Computed ionisation energy, minimum direct gap and electron affinity for films with (110) faces

For 11 films with (110) faces, the table lists ionisation energy, minimum direct gap and electron affinity. These are calculated values, obtained with HSE06 in VASP 6.6.1. The crystal structures themselves come from an earlier relaxation with PBEsol.

| crystal | crystal structure | film | ionisation energy (eV) | minimum direct gap (eV) | electron affinity (eV) |
|---|---|---|---|---|---|
| KH(110) | rock salt | 7.9 Å | 4.107 | 3.7 | 0.872 |
| AgCl(110) | – | 10 Å, Ag at the surface | 6.407 | 2.5 | 4.015 |
| SiGe(110) | zinc blende | 5.9 Å, H-capped | 5.130 | 2.2 | 2.912 |
| InN(110) | zinc blende | 5.3 Å | 5.804 | 1.5 | 4.407 |
| SrO(110) | rock salt | 3.6 Å | 4.036 | 2.8 | 1.234 |
| BaTe(110) | rock salt | 14.7 Å | 4.420 | 2.1 | 2.392 |
| Ba2PtH6(110) | Cmce | 10.9 Å | 4.306 | 2.9 | 1.375 |
| AlAs(110) | zinc blende | 16.1 Å | 5.815 | 2.3 | 4.138 |
| ZrNF(110) | half-Heusler | 5.5 Å | 5.526 | 3.8 | 1.840 |
| CdTe(110) | zinc blende | 13.9 Å | 5.723 | 2.1 | 3.657 |
| CaTe(110) | rock salt | 8.9 Å | 4.860 | 2.6 | 2.415 |

On the whole, crystals with a larger electron affinity have a smaller minimum direct gap, though not without exceptions. The trend breaks down for AgCl(110) and BaTe(110). Although AgCl(110) has the larger electron affinity of the two (4.015 eV and 2.392 eV), its minimum direct gap is larger than that of BaTe(110) (2.5 eV and 2.1 eV).